Crystals of space group R3m that contain phosphorus: Debye temperature and mean nearest-neighbour distance

This table collects calculated Debye temperature and mean nearest-neighbour distance for 12 crystals of space group R3m that contain phosphorus, obtained with PET-OMat-S in UPET.

| crystal | elastic Debye temperature (K) | mean nearest-neighbour distance (Å) |
|---|---|---|
| Al7As3P4 | 456.1 | 2.4048 |
| Ga5SbAs3P | 310.7 | 2.4787 |
| Al7As5P2 | 415.8 | 2.4376 |
| AlGa4P3N2 | 463.2 | 2.1486 |
| AlIn4As2P3 | 286.1 | 2.5531 |
| In5As2P3 | 266.6 | 2.5993 |
| Al4As3P | 410.3 | 2.4426 |
| B12AsP | 1142.7 | 1.7784 |
| AlIn4As3P2 | 273.9 | 2.5727 |
| AlIn6As2P5 | 286.9 | 2.5610 |
| B7Sb2As2P3 | 652.6 | 2.0453 |
| AlIn4P5 | 318.1 | 2.5129 |

In5As2P3 has the largest mean nearest-neighbour distance in the table, 2.5993 Å, and B12AsP has the smallest, 1.7784 Å. As a tendency, the mean nearest-neighbour distance decreases as the Debye temperature increases, so crystals with a higher Debye temperature mostly show a smaller mean nearest-neighbour distance. The tendency does not hold for AlIn6As2P5 and AlIn4As2P3. Although the Debye temperature of AlIn6As2P5 is higher (286.9 K against 286.1 K), its mean nearest-neighbour distance is larger (2.5610 Å against 2.5531 Å).